## Table of density and maximum zone-centre phonon frequency without LO shift for crystals that contain oxygen

Below are 9 crystals that contain oxygen with their density and maximum zone-centre phonon frequency without LO shift, each calculated with PET-OMAD-S using UPET 0.3.1.

\begin{tabular}{lrrr}
\hline
crystal & structure & density (g/cm³) & max. phonon at Γ, no LO shift (cm⁻¹) \\
\hline
PbGeO3 & cubic perovskite & 9.6 & 542.16 \\
Ta2PbO6 & P-31m & 8.5 & 730.42 \\
Y2BiO2 & I4/mmm & 7.1 & 531.82 \\
LaNbO4 & P-4m2 & 6.5 & 608.84 \\
BaO & rock salt & 6.1 & 85.33 \\
CsBrO3 & R3m & 4.4 & 773.05 \\
Mg2VInO6 & Cc & 4.3 & 821.01 \\
Ba2Nb2O7 & C2/m & 4.3 & 870.26 \\
MgSO4 & Cmcm & 3.0 & 1243.13 \\
\hline
\end{tabular}

No crystal here exceeds MgSO4 in maximum zone-centre phonon frequency without LO shift (1243.13 cm⁻¹), and none falls below BaO (85.33 cm⁻¹). Crystals with a higher maximum zone-centre phonon frequency without LO shift tend to have a lower density, though not in every case. One exception involves Ta2PbO6 and BaO. The maximum zone-centre phonon frequency without LO shift of Ta2PbO6 (730.42 cm⁻¹) exceeds that of BaO (85.33 cm⁻¹), while its density (8.5 g/cm³) is higher than that of BaO (6.1 g/cm³).